### A look at crystals that contain nitrogen through their density, shear modulus, Debye temperature and Poisson's ratio

None of the numbers in this table were measured. They are the density, shear modulus, Debye temperature and Poisson's ratio of 12 crystals that contain nitrogen, computed with MACE-MPA-0 in MACE.

```
crystal     structure  density (g/cm³)  shear modulus (GPa)  elastic Debye temperature (K)  Poisson's ratio
Al2GaP2N         P3m1              3.2                   46                            485           0.3042
YAl3PN3            Cm              3.6                   61                            569           0.3021
ZrHfTi4N6          C2              7.2                  132                            648           0.2768
Sc2AlGaN4         I-4              3.9                   49                            503           0.3423
Sc4Al3N7          R3m              4.2                  141                            885           0.2355
Al3AsN2        Cmc2_1              3.7                   58                            550           0.3246
Zr4N3             R3m              6.9                   71                            444           0.3275
MgSiN2           P3m1              3.0                   43                            570           0.3600
InBAsN           P3m1              5.7                   26                            287           0.3398
Hf2Ti2AlN5       Imm2              8.8                  138                            602           0.2734
Ta2NbCN2         Amm2             11.8                   93                            414           0.3529
YScC3N6            Cm              3.1                   42                            529           0.3393
```

No crystal here exceeds Ta2NbCN2 in density, which reaches 11.8 g/cm³, and none falls below MgSiN2, at 3.0 g/cm³. The density and the shear modulus are broadly linked, in that crystals with a higher density mostly show a higher shear modulus. Compare InBAsN and YAl3PN3: the density is higher for InBAsN (5.7 g/cm³, against 3.6 g/cm³), while the shear modulus is lower (26 GPa, against 61 GPa).